# Results for crystals of space group I4/mmm: maximum zone-centre phonon frequency without LO shift and elastic constant C13

The table below lists maximum zone-centre phonon frequency without LO shift and elastic constant C13 for 11 crystals of space group I4/mmm, all calculated with PET-OMat-S in UPET.

| crystal | max. phonon at Γ, no LO shift (cm⁻¹) | C13 (GPa) |
|---|---|---|
| Mn2CoNi12Pd | 290 | 148 |
| Fe2CoPd | 249 | 143 |
| AlCuPd2 | 265 | 142 |
| YSc2AlN4 | 538 | 119 |
| Sc4InN5 | 614 | 111 |
| Hf2Cr3N5 | 594 | 100 |
| Al3Mo | 366 | 84 |
| TiMn2Ga5 | 252 | 77 |
| ZrBe12 | 792 | 42 |
| Li2SiN2 | 1236 | 36 |
| In5Cu2 | 137 | 29 |

Knowing the maximum zone-centre phonon frequency without LO shift of a crystal here tells you little about its elastic constant C13. Averaged over the 4 crystals that contain nitrogen, the maximum zone-centre phonon frequency without LO shift is 746 cm⁻¹, compared with 336 cm⁻¹ for the rest.